For 10 crystals that contain tellurium, the minimum direct gap and effective electron mass were computed with r2SCAN using VASP 6.6.1, and the results are given in the table.

| crystal | minimum direct gap (eV) | electron mass (mₑ) |
|---|---|---|
| Cd6TeSe3S2 (P3m1) | 0.34 | 0.101 |
| Ag2HgSiTe3Se (Cm) | 0.45 | 0.105 |
| Ag2GePbTe4 (Ama2) | 0.85 | 0.729 |
| In4Te5S (Cm) | 0.97 | 0.145 |
| Cd4Te3Se (Pmm2) | 0.98 | 0.088 |
| Zn4HgTe5 (I-4) | 1.26 | 0.091 |
| Zn5HgTe6 (Cm) | 1.30 | 0.093 |
| MgCd4Te4S (Cm) | 1.34 | 0.130 |
| YTlTe2 (I4/mcm) | 1.46 | 0.340 |
| Ga2TeS2 (I4_1md) | 2.59 | 0.426 |

The effective electron mass and the minimum direct gap of these crystals show no evident connection. Averaged over the 3 crystals that contain selenium, the minimum direct gap is 0.59 eV. The remaining crystals give a mean of 1.40 eV.